### Calculated density, lattice parameter a and formation energy of crystals of space group P-3

For 8 crystals of space group P-3, the density, lattice parameter a and formation energy were calculated with SevenNet-0, using SevenNet 0.13.0. The results are given in the following table.

| crystal | density (g/cm³) | a (Å) | formation energy (eV/atom) |
|---|---|---|---|
| SrLi2MgP2O8 | 3.38 | 5.0523 | -2.6663 |
| BaLi2MgP2O8 | 3.74 | 5.0983 | -2.6640 |
| CaLi2MgP2O8 | 2.96 | 5.0270 | -2.6376 |
| K2Sr2Si2O7 | 3.03 | 5.7784 | -2.5689 |
| Li2MgPbP2O8 | 4.61 | 5.0655 | -2.3458 |
| K2Si2Pb2O7 | 4.90 | 5.7407 | -2.1761 |
| K2O | 2.32 | 7.0790 | -0.9885 |
| Tl2SnAs2S6 | 4.85 | 6.7521 | -0.3124 |

The lattice parameter a and the formation energy tended to rise together: where the lattice parameter a was larger, the formation energy was usually higher as well. A comparison of SrLi2MgP2O8 and CaLi2MgP2O8 gave a contrary result: SrLi2MgP2O8 had a larger lattice parameter a (5.0523 Å, against 5.0270 Å for CaLi2MgP2O8), but its formation energy was lower (-2.6663 eV/atom, against -2.6376 eV/atom). Among these crystals, CaLi2MgP2O8 had the smallest lattice parameter a (5.0270 Å) and K2O the largest (7.0790 Å).